### Calculated values of minimum direct gaps across crystals of three elements

What follows is a table of minimum direct gaps for 12 crystals of three elements, computed with FLEUR MaX-R8.1 at the PW91 level. The calculations start from crystal structures that had previously been relaxed with PBE. Unlike the other columns, the mean atomic mass is not calculated in these runs. It is derived from the formula alone.

```
crystal,minimum direct gap (eV),mean atomic mass (u)
SrHfO3 (Imma),4.08,63
Al3InSb4 (Pmm2),0.69,85
NbAlO4 (P-4m2),2.20,31
Cd2SnO4 (Pbam),0.41,58
YNbO4 (P-4m2),2.08,41
HfPbO3 (cubic perovskite),2.46,87
TiSiC2 (P3m1),0.99,25
Pb2TeS (P-4m2),0.74,144
KSbS2 (R-3m),1.40,56
Pb5Se3S2 (R-3m),0.44,134
AgBiO2 (P6_3/mmc),1.67,87
Cs2GeCl6 (Fm-3m),2.18,61
```

The minimum direct gaps do not follow the mean atomic masses in any clear way across this set.